# Crystals of space group I-42m, calculated lattice parameter a and density

For 13 crystals of space group I-42m, the lattice parameter a and density were calculated with LAK in VASP and are given in the table. No calculation lies behind the mean atomic mass. The formula fixes it.

```
crystal    a (Å)  density (g/cm³)  mean atomic mass (u)
TiSn3O8     4.98            6.549                  44.3
Hf3TiO8     5.03            8.900                  59.3
ZrHf3O8     5.08            9.196                  62.9
Zr3HfO8     5.12            6.942                  48.3
ZnCu2GeS4   5.35            4.198                  49.2
KScNb2O6    5.57            4.878                  36.6
KScHf2O6    5.57            6.987                  53.7
KYNb2O6     5.63            5.282                  41.0
KNb2BiO6    5.72            6.591                  53.0
KLaNb2O6    5.72            5.719                  46.0
KHf2BiO6    5.73            8.512                  70.1
KLaHf2O6    5.74            7.610                  63.1
NaLaZr2O6   5.75            5.270                  44.0
```

Of all entries, NaLaZr2O6 has the largest lattice parameter a, at 5.75 Å, and TiSn3O8 the smallest, at 4.98 Å. In this table, density and lattice parameter a show no clear relation. In the series KScNb2O6 5.57 Å, KYNb2O6 5.63 Å, KLaNb2O6 5.72 Å, the lattice parameter a increases at every step down the group.